The table lists the change in volume per atom and distance to the site's neighbours of 14 point defects in crystals that contain palladium. All values were calculated with SevenNet-l3i5 in SevenNet 0.13.0.

| crystal | crystal structure | defect | change in volume (%) | mean distance to neighbours (Å) |
|---|---|---|---|---|
| AlPd | CsCl type | Y-doped, cell of 32 atoms | 3.3 | 2.907 |
| Cs4PdPtC4 | P-3m1 | Ag-doped, cell of 40 atoms | 1.2 | 2.073 |
| In2Au3Pd6Bi | I4/mmm | Cd-doped, cell of 24 atoms | 0.9 | 3.016 |
| Al3Pd2 | P-3m1 | Au-doped, cell of 30 atoms | 0.8 | 2.776 |
| Fe6Co3Ni2Pd | Cmmm | 8.33% Ru | 0.5 | 2.555 |
| Ni2Pd | I4/mmm | Zn-doped, cell of 27 atoms | 0.3 | 2.614 |
| SrPd3O4 | Pm-3n | N-doped, cell of 32 atoms | -0.2 | 1.993 |
| LiGa2Pd | Heusler | Cu-doped, cell of 32 atoms | -0.2 | 2.669 |
| CaPd3O4 | Pm-3n | N-doped, cell of 32 atoms | -0.4 | 1.966 |
| NiAgAuPd | Cm | 11.1% Cu | -0.7 | 2.771 |
| ZnPd6Pb | P4/mmm | Cd-doped, cell of 32 atoms | -0.8 | 2.857 |
| Au2PdSn3 | R-3c | 8.33% Ga | -1.4 | 2.737 |
| Ni2PdPtSi4 | Pm | Co-doped, cell of 32 atoms | -1.7 | 2.506 |
| Ni4Pd3 | R-3m | 16.7% Li | -2.1 | 2.608 |

Of all entries, the change in volume per atom of Y-doped AlPd is largest (3.3 %). That of Ni4Pd3 with 16.7% Li is smallest (-2.1 %). For these crystals, the change in volume per atom cannot be told from the distance to the site's neighbours. No clear relation is found. The distance to the site's neighbours is almost equal for Zn-doped Ni2Pd (2.614 Å) and Ni4Pd3 with 16.7% Li (2.608 Å). The change in volume per atom, however, is 0.3 % for Zn-doped Ni2Pd and -2.1 % for Ni4Pd3 with 16.7% Li.